Crystals that contain nitrogen: density and volume per atom

Listed here are 9 crystals that contain nitrogen with their density and volume per atom, calculated with PBEsol in VASP 6.6.1.

```
crystal      structure  density (g/cm³)  volume per atom (Å³)
In5As3N2            C2            6.197                22.156
CsRbRe2N4F4         C2            5.612                17.821
LaYN2           P4/nmm            6.521                16.286
Ta3Nb2VN3           Cm           11.943                12.693
ZrHf2CN2          Immm           11.456                11.795
Hf2NbVN4          Pmm2           11.118                10.396
Fe4N             Pm-3m            7.784                10.128
AlWN2             R-3m           10.932                 9.069
VN               P-62m            5.958                 9.051
```

Across the table, the volume per atom does not predict the density in any clear way. The density follows from the mean atomic mass and the volume per atom. Dividing the mass in u by the volume in Å³ and multiplying by 1.6605 gives the density in g/cm³.

Of all entries, In5As3N2 has the largest volume per atom (22.156 Å³). VN has the smallest (9.051 Å³). Although AlWN2 and VN have similar volumes per atom, 9.069 Å³ and 9.051 Å³, their densities of 10.932 g/cm³ and 5.958 g/cm³ are clearly different.